We calculated the density, lattice parameter a, maximum zone-centre phonon frequency without LO shift and formation energy of 6 crystals of space group P6/mmm that contain gold with PBEsol. The calculations were run in VASP. The results are in the table.

| crystal | density (g/cm³) | a (Å) | max. phonon at Γ, no LO shift (cm⁻¹) | formation energy (eV/atom) |
|---|---|---|---|---|
| SrGa2Au3 | 11.227 | 5.875 | 196.84 | -0.48 |
| In2Ni3Au | 10.210 | 5.109 | 247.15 | -0.04 |
| ThAu2 | 15.805 | 4.745 | 146.12 | -0.74 |
| LaAu2 | 12.665 | 4.710 | 136.81 | -0.78 |
| LiAu2 | 13.078 | 4.648 | 210.23 | -0.30 |
| AuC6 | 5.242 | 4.258 | 1586.06 | 0.41 |

In the table, the formation energy ranges from -0.78 eV/atom for LaAu2 to 0.41 eV/atom for AuC6. So AuC6 has the highest formation energy and LaAu2 the lowest formation energy. If we sort the crystals by maximum zone-centre phonon frequency without LO shift, they come in the same order as when sorted by formation energy. There is no exception.